### Results for crystals that contain beryllium: densities

I used VASP with PBE to calculate the densities for 18 crystals that contain beryllium. The table gives the values I obtained. The column with the mean atomic mass only depends on the formula, so it is not a calculated result.

| crystal | structure | mean atomic mass (u) | density (g/cm³) |
|---|---|---|---|
| BeH | NiAs type | 5.0 | 1.48 |
| KBe2 | P6/mmm | 19.0 | 1.39 |
| BeAl2 | P6_222 | 21.0 | 1.42 |
| Be7Te | I4/mmm | 23.8 | 2.31 |
| BeP3 | Cu3Au type | 25.5 | 3.21 |
| Be3NiS4 | P-43m | 26.7 | 2.96 |
| DyBe2F2 | P-6m2 | 43.7 | 3.11 |
| SrTaBe4 | P4/mmm | 50.8 | 4.08 |
| ZnBeSe | P3m1 | 51.1 | 4.86 |
| Be2Br3 | P4/mbm | 51.5 | 3.74 |
| CsBe3Ag | Pm-3m | 53.6 | 4.27 |
| Be2Cd2S | P4mm | 55.0 | 4.13 |
| Be3Au | I4/mmm | 56.0 | 8.77 |
| Y3Be2 | Pm-3m | 56.9 | 3.47 |
| BeCd3S2 | Cmmm | 68.4 | 4.98 |
| Be3CdTe4 | I-42m | 81.2 | 5.24 |
| Be2CdTe3 | Imm2 | 85.5 | 5.35 |
| Be2BiSb3 | P6/mmm | 98.7 | 7.10 |

When I compared the mean atomic mass with the density, a higher mean atomic mass was most of the time linked to a higher density. For Y3Be2 and ZnBeSe, the relation is reversed. The mean atomic mass of Y3Be2 is higher (56.9 u against 51.1 u), but its density is lower (3.47 g/cm³ against 4.86 g/cm³). At first it seemed odd to me that Y3Be2 is less dense than ZnBeSe while having heavier atoms. The explanation is that the volume per atom is 27.3 Å³ in Y3Be2 against 17.5 Å³ in ZnBeSe, and density is mean atomic mass divided by volume per atom. At the top of the range for density is Be3Au with 8.77 g/cm³, and at the bottom is KBe2 with 1.39 g/cm³. I found that Be2Cd2S and Be3Au are very close in mean atomic mass, with 55.0 u and 56.0 u, while the density is 4.13 g/cm³ for the first and 8.77 g/cm³ for the second.